Calculated values of the density of states near the Fermi level and volume per atom for 9 crystals of four elements are collected in the table. The calculations used r2SCAN in GPAW.

| crystal | structure | DOS within 0.2 eV of the Fermi level (states/eV per atom) | volume per atom (Å³) |
|---|---|---|---|
| TaWMo2C4 | P3m1 | 0.326 | 10.6 |
| TiAl3Co3Mo | R-3m | 0.673 | 13.5 |
| TiWSi2Ge2 | C2 | 0.311 | 14.7 |
| NiPt3Si3Ge | Pm | 0.252 | 14.7 |
| Ti3NbSi2Ge2 | Pmmm | 0.531 | 15.6 |
| LiMgAuPd | F-43m | 0.313 | 16.0 |
| TaNb3As2P2 | Pmm2 | 0.151 | 16.7 |
| Ba2VBiN4 | P4mm | 0.158 | 18.1 |
| Cu3AsSe2S2 | Cmm2 | 0.223 | 19.8 |

Of all the crystals listed, TiAl3Co3Mo has the highest density of states near the Fermi level (0.673 states/eV per atom) and TaNb3As2P2 the lowest (0.151 states/eV per atom). In most cases, a crystal with a larger volume per atom has a lower density of states near the Fermi level. The tendency does not hold for LiMgAuPd and NiPt3Si3Ge: LiMgAuPd has the larger volume per atom, 16.0 Å³ against 14.7 Å³, but a higher density of states near the Fermi level, 0.313 states/eV per atom against 0.252 states/eV per atom. Compare Cu3AsSe2S2 and TaNb3As2P2 as well. The volume per atom of Cu3AsSe2S2 (19.8 Å³) is larger than that of TaNb3As2P2 (16.7 Å³), while the density of states near the Fermi level of Cu3AsSe2S2 is higher, with 0.223 states/eV per atom against 0.151 states/eV per atom.